**Computed distance to the site's neighbours and substitution energy of bismuth-doped crystals**

This table holds distance to the site's neighbours and substitution energy of 11 bismuth-doped crystals. None of it is measured. I calculated everything with PBE+D3(BJ) in VASP 6.6.1.

```
crystal     crystal structure                                                                defect  mean distance to neighbours (Å)  substitution energy (eV)
TaNbTe2Se2              P-6m2                                            Bi-doped, cell of 24 atoms                           2.9766                     2.027
HfSeS                    P3m1  Bi-doped, +1.5% biaxial strain in the (0001) plane, cell of 27 atoms                           2.9559                     3.373
CrSiTe3                   R-3                                            Bi-doped, cell of 30 atoms                           2.9267                     0.483
TiSn2Se6                P-3m1                                            Bi-doped, cell of 36 atoms                           2.8268                     0.957
Al4TeSe2S                P3m1                                            Bi-doped, cell of 32 atoms                           2.7623                     2.782
ReWMo2S8                 Pmm2                                            Bi-doped, cell of 24 atoms                           2.6264                     5.951
TiSnS4                  P-3m1  Bi-doped, −1.2% biaxial strain in the (0001) plane, cell of 24 atoms                           2.9886                     2.114
MoSnS4                  P-6m2                                            Bi-doped, cell of 24 atoms                           2.6568                     1.403
Se                     P3_121                                            Bi-doped, cell of 27 atoms                           2.7534                    -0.044
SnPb2I6                  P3m1                                            Bi-doped, cell of 36 atoms                           3.1882                     1.814
WSeS                    P-6m2                                            Bi-doped, cell of 36 atoms                           2.8850                     2.940
```

In this table the substitution energy does not follow the distance to the site's neighbours in any clear way. The 6 crystals that contain sulfur have a mean substitution energy of 3.094 eV. The others average 1.047 eV. The substitution energy is highest for Bi-doped ReWMo2S8, with 5.951 eV, and lowest for Bi-doped Se, with -0.044 eV. The distance to the site's neighbours hardly differs between Bi-doped Al4TeSe2S (2.7623 Å) and Bi-doped Se (2.7534 Å). The substitution energy does: 2.782 eV against -0.044 eV. The energies assume neutral defects. Atoms added or removed come from or go to the pure elements.